# Band gap, mean nearest-neighbour distance and maximum atomic spin moment of crystals of three elements

Using VASP 6.6.1 with PBEsol+U, we obtained the band gap, mean nearest-neighbour distance and maximum atomic spin moment of 19 crystals of three elements, listed in the table below.

```
crystal	band gap (eV)	mean nearest-neighbour distance (Å)	max. spin moment of an atom (μB)
CrPbO3 (cubic perovskite)	0.0	2.0838	2.5
YTiSi (P4/nmm)	0.0	2.7628	0.0
VAlSe3 (R32)	0.0	2.5341	2.0
Eu2TeS (P4/mmm)	0.2	3.1181	6.7
Cr2CdSe4 (spinel)	0.3	2.5634	3.4
VAlS3 (R32)	0.3	2.3933	2.0
NaCrSe2 (R-3m)	0.5	2.6684	3.4
MgCr2Se4 (spinel)	0.6	2.5528	3.4
MnGeO3 (R3c)	0.7	1.9341	4.6
SrTi3O6 (P4/mmm)	0.9	2.0947	1.7
MnPbO3 (P6_3/mmc)	1.2	2.0698	3.1
SrMnO3 (P6_3/mmc)	1.6	2.0667	3.0
VSnO4 (Cmmm)	1.6	1.9528	1.0
CoPtF6 (R-3)	2.1	1.9597	2.8
NiPtF6 (R-3)	2.2	1.9528	1.8
BiFeO3 (R3c)	2.2	2.0330	4.2
CaCoF4 (Cmmm)	3.0	2.0585	2.8
Be3CoO4 (I-42m)	3.3	1.6950	2.7
NaGdO2 (I4_1/amd)	3.6	2.3230	6.8
```

We find no clear link between the band gap and the maximum atomic spin moment for this set of crystals. Averaged over the 3 crystals that contain vanadium, the maximum atomic spin moment is 1.7 μB. The remaining crystals average 3.3 μB. Of all entries, NaGdO2 has the largest maximum atomic spin moment, 6.8 μB, and YTiSi the smallest, 0.0 μB.